## Comparing volume per atom and formation energy across crystals of space group Amm2

The volume per atom and formation energy shown below were not measured but calculated, with MACE-MPA-0 in MACE, for 14 crystals of space group Amm2.

```
crystal,volume per atom (Å³),formation energy (eV/atom)
Al2In6Te7S,32.1,-0.3705
SiGe,21.7,0.0075
ScTaPt2,17.5,-0.8732
Ta2NbAsO10,16.6,-2.4421
BaCaCu2O4,15.2,-1.7709
Ta2Si3Ge,15.0,-0.3366
ScV3NiN5,14.9,-0.4517
ZrSn2Pb3O9,14.7,-1.8894
HfCoSi4,14.1,-0.2447
Sr2ZrGeO6,13.6,-2.8528
CaTiO3,12.0,-3.2419
Ta2Co11NiMo2,11.9,-0.1344
TaNb2N3,10.9,-1.0910
CoNi2B3,7.9,-0.2788
```

If we sort the table by formation energy, SiGe comes out on top with 0.0075 eV/atom, and CaTiO3 sits at the bottom with -3.2419 eV/atom. For these crystals, the volume per atom varies without any clear link to the formation energy. If we separate the crystals that contain oxygen from the others, we find a mean formation energy of -2.4394 eV/atom for these 5 and -0.4193 eV/atom for the remaining ones.